Computed ionisation energy, minimum direct gap, electron affinity and surface energy for films that contain arsenic

Each of the 8 films that contain arsenic in the table was calculated with r2SCAN using VASP 6.6.1, and the columns give their ionisation energy, minimum direct gap, electron affinity and surface energy.

```
crystal	crystal structure	film	ionisation energy (eV)	minimum direct gap (eV)	electron affinity (eV)	surface energy (J/m²)
PtSbAs(001)	P2_13	6.2 Å	5.01	0.43	4.612	0.890
Ga3Sb2As(010)	Imm2	6.3 Å	5.02	0.78	4.684	0.615
Ga4Sb3As(010)	Cm	4.3 Å	5.12	1.65	3.821	0.458
Ga2In3As5(11-20)	R3m	6.3 Å	5.19	0.97	4.512	0.615
Ga4BSb2As3(11-20)	R3m	4.0 Å	5.31	1.75	3.764	0.508
Ga3In2SbAs4(11-20)	R3m	4.2 Å	5.34	1.91	3.631	0.457
Al4SbAs3(010)	Cm	6.2 Å	5.47	0.51	4.965	0.812
Al2Ga2AsP3(010)	Cm	3.9 Å	5.98	2.50	3.649	0.732
```

As a rule, though not always, a crystal with a larger minimum direct gap has a smaller electron affinity. Ga3Sb2As(010) and PtSbAs(001) show that the rule can fail. The minimum direct gap is larger for Ga3Sb2As(010) (0.78 eV) than for PtSbAs(001) (0.43 eV), whereas the electron affinity is larger for Ga3Sb2As(010) (4.684 eV) than for PtSbAs(001) (4.612 eV).